Distance to the site's neighbours and change in volume per atom of sodium-doped crystals

The distance to the site's neighbours and change in volume per atom given here for 11 sodium-doped crystals are results of PET-OMat-S calculations run in UPET 0.3.1.

```
crystal    crystal structure                      defect  mean distance to neighbours (Å)  change in volume (%)
SrGe2PbO6             P4/mmm  Na-doped, cell of 40 atoms                           2.7417                  -1.0
LiO                 P6_3/mmc  Na-doped, cell of 72 atoms                           2.2614                   1.7
SiO2                  P3_221  Na-doped, cell of 27 atoms                           2.2552                   5.7
Pb6Te5Se               P-3m1  Na-doped, cell of 36 atoms                           3.2434                  -0.4
Sr3V2O8                 R-3m  Na-doped, cell of 26 atoms                           2.7848                  -0.6
CaO2                    C2/c  Na-doped, cell of 54 atoms                           2.5109                   0.3
Ir                       fcc  Na-doped, cell of 27 atoms                           2.7624                   0.4
CaLiIrH6               F-43m  Na-doped, cell of 36 atoms                           2.5562                   2.1
Li2S            antifluorite  Na-doped, cell of 48 atoms                           2.6150                   1.9
Mg3SbAs                 Pmm2  Na-doped, cell of 30 atoms                           3.0734                   0.2
MoP                  WC type  Na-doped, cell of 36 atoms                           2.5514                   1.3
```

As a tendency, the change in volume per atom and the distance to the site's neighbours move in opposite directions. Compared with Na-doped CaO2, Na-doped Li2S goes against the tendency. Its change in volume per atom is larger (1.9 % against 0.3 %), but its distance to the site's neighbours is larger (2.6150 Å against 2.5109 Å). Na-doped SiO2 has the largest change in volume per atom in the set, 5.7 %, while Na-doped SrGe2PbO6 has the smallest change in volume per atom, -1.0 %.